This table gathers calculated minimum direct gap, formation energy and density for 10 crystals of four elements. The calculations were done in VASP with r2SCAN. The mean atomic mass simply follows from each formula and does not come from the calculations.

```
crystal      structure  mean atomic mass (u)  minimum direct gap (eV)  formation energy (eV/atom)  density (g/cm³)
SrCaZr2O6         P4mm                  40.6                      4.1                       −3.55            4.718
Zr2HfSiO8           Pm                  43.1                      3.3                       −3.45            6.231
LaTiNO2     I2_12_12_1                  46.6                      1.7                       −3.05            6.282
Ba3ZrTi2O9        Pmm2                  49.5                      3.0                       −3.51            6.012
YAlIn2N4          Cmmm                  50.2                      0.9                       −0.73            6.929
Ba2CaWO6          I4/m                  59.5                      3.3                       −3.10            6.619
Lu2TaNbO8           C2                  62.6                      4.3                       −3.51            8.737
InBSbAs            R3m                  80.6                      0.3                        0.12            5.758
CdPbSeS         P6_3mc                 107.7                      1.7                       −0.63            6.197
ZnPbTeS            R3m                 108.1                      1.6                       −0.48            5.821
```

In this table the minimum direct gap and the density are not related in any clear way. Of the crystals in the table, Lu2TaNbO8 has the highest density, at 8.737 g/cm³, and SrCaZr2O6 has the lowest density, at 4.718 g/cm³.